Calculations with r2SCAN+rVV10 in VASP 6.6.1 provided the minimum direct gap and effective hole mass for the 11 crystals of four elements in the following table. The crystal structures were relaxed with r2SCAN+D3(BJ) before these calculations.

\begin{tabular}{lrrr}
\hline
crystal & structure & minimum direct gap (eV) & hole mass (mₑ) \\
\hline
Bi2Sb4Te8Se & Cm & 0.5 & 0.2 \\
LuBiS2O & P4/nmm & 1.0 & 0.2 \\
Bi2As4Te8Se & Cm & 0.5 & 0.2 \\
GaInSeS & R3m & 1.3 & 0.3 \\
Ga6Te2Se3S & Cm & 1.2 & 0.3 \\
Al4B4AsN7 & Pmm2 & 1.6 & 0.4 \\
Al6Te2Se3S & Cm & 1.5 & 0.5 \\
ZnCdSn2O4 & Imm2 & 1.1 & 0.6 \\
K2CdI2F2 & P4/mmm & 3.2 & 0.8 \\
K2CdBr2F2 & P4/mmm & 4.0 & 1.0 \\
Al4B4PN7 & Pmm2 & 1.9 & 1.1 \\
\hline
\end{tabular}

The 3 crystals that contain bismuth have a mean effective hole mass of 0.2 mₑ, while the others average 0.6 mₑ. There is a tendency for the minimum direct gap to be larger where the effective hole mass is larger. This does not hold for ZnCdSn2O4 and GaInSeS. The effective hole mass of ZnCdSn2O4 is larger (0.6 mₑ against 0.3 mₑ), while its minimum direct gap is smaller (1.1 eV against 1.3 eV). Whether every crystal listed here can actually be made is not something these calculations reveal, and some are known only on paper.